**Log entry, elemental crystals: mean nearest-neighbour distance and density**

Below are calculated mean nearest-neighbour distance and density for 11 elemental crystals. The method throughout is MEAM, and the code is LAMMPS.

| crystal | mean nearest-neighbour distance (Å) | density (g/cm³) |
|---|---|---|
| C (I4/mmm) | 1.4734 | 3.324 |
| Ni (P6/mmm) | 2.3431 | 8.754 |
| Ni (I4/mmm) | 2.4421 | 8.845 |
| Ni (fcc) | 2.4900 | 8.928 |
| Pd (Cmcm) | 2.6374 | 11.463 |
| Ir (R-3m) | 2.7123 | 22.535 |
| Ag (bcc) | 2.7782 | 10.851 |
| Ag (P6_3/mmc) | 2.8786 | 10.601 |
| Nb (fcc) | 2.9457 | 8.536 |
| Zr (bcc) | 3.1004 | 6.603 |
| Li (fcc) | 3.1092 | 0.542 |

Plotting the mean nearest-neighbour distance against the density for this set gives no clear pattern. Of all the entries, Li has the largest mean nearest-neighbour distance, at 3.1092 Å, and C has the smallest, at 1.4734 Å.